Calculated ionisation energy, minimum direct gap and electron affinity of films that contain selenium

The following 7 films that contain selenium are listed with their ionisation energy, minimum direct gap and electron affinity, as calculated with RPBE in the program GPAW 26.7.0. Before these calculations, the structures were relaxed with a different method, PBEsol.

```
crystal          crystal structure    film  ionisation energy (eV)  minimum direct gap (eV)  electron affinity (eV)
Zn3Te2Se(11-20)               P3m1   8.4 Å                     5.2                    1.948                    3.27
In2SeS(100)                 Pmn2_1   6.0 Å                     5.3                    0.814                    4.54
Zn6TeSe3S2(100)                 C2  11.9 Å                     5.4                    1.854                    3.55
Hg2SeS(11-20)                 P3m1   8.5 Å                     5.5                    0.987                    4.47
CdSe(10-10)               wurtzite  11.2 Å                     5.6                    1.294                    4.27
Zn4CdSe4S(100)                Imm2   8.0 Å                     5.7                    2.053                    3.64
MgZnSe2(11-20)                 R3m   6.1 Å                     5.7                    2.416                    3.31
```

The minimum direct gap and the electron affinity broadly move in opposite directions: where the minimum direct gap is larger, the electron affinity is mostly smaller. One counterexample is Zn4CdSe4S(100), whose minimum direct gap of 2.053 eV is larger than that of Zn3Te2Se(11-20) (1.948 eV), although its electron affinity, 3.64 eV, is larger than the 3.27 eV of Zn3Te2Se(11-20).

Taking the 4 crystals that contain zinc as a group, their mean electron affinity is 3.44 eV. The remaining crystals average 4.43 eV. The largest electron affinity in the table belongs to In2SeS(100) (4.54 eV), the smallest to Zn3Te2Se(11-20) (3.27 eV).